Crystals that contain zirconium: band gaps

Calculations with HSE06 in the unnamed code gave the band gaps shown here. The set covers 9 crystals that contain zirconium. Structures come from an earlier relaxation with PBE+D3(BJ). Mean atomic mass is a property of the formula, not an output of the calculations.

```json
[
  {"crystal": "ZrHf2VTe8", "structure": "P-3m1", "mean atomic mass (u)": 126.7, "band gap (eV)": 0.00},
  {"crystal": "Zr3Se4S2", "structure": "C2/m", "mean atomic mass (u)": 72.6, "band gap (eV)": 0.86},
  {"crystal": "Zr2Te3Se", "structure": "P-3m1", "mean atomic mass (u)": 107.4, "band gap (eV)": 0.00},
  {"crystal": "ZrTe2", "structure": "P6_3/mmc", "mean atomic mass (u)": 115.5, "band gap (eV)": 0.00},
  {"crystal": "Zr2TiSnN4Cl4", "structure": "Fmm2", "mean atomic mass (u)": 45.6, "band gap (eV)": 2.36},
  {"crystal": "Zr2Cd2P3Cl3", "structure": "C2/m", "mean atomic mass (u)": 60.7, "band gap (eV)": 1.48},
  {"crystal": "ZrSeS", "structure": "C2/m", "mean atomic mass (u)": 67.4, "band gap (eV)": 0.84},
  {"crystal": "Zr2SeS3", "structure": "P3m1", "mean atomic mass (u)": 59.6, "band gap (eV)": 1.06},
  {"crystal": "ZrSe2", "structure": "CdI2 type", "mean atomic mass (u)": 83.1, "band gap (eV)": 0.60}
]
```

A larger band gap usually goes with a lower mean atomic mass in this table. Compare Zr3Se4S2 and ZrSeS. Zr3Se4S2 has the larger band gap, 0.86 eV against 0.84 eV. Its mean atomic mass, 72.6 u, is still higher than the 67.4 u of ZrSeS. Mean band gap: 0.00 eV for the 3 crystals that contain tellurium, 1.20 eV for the others.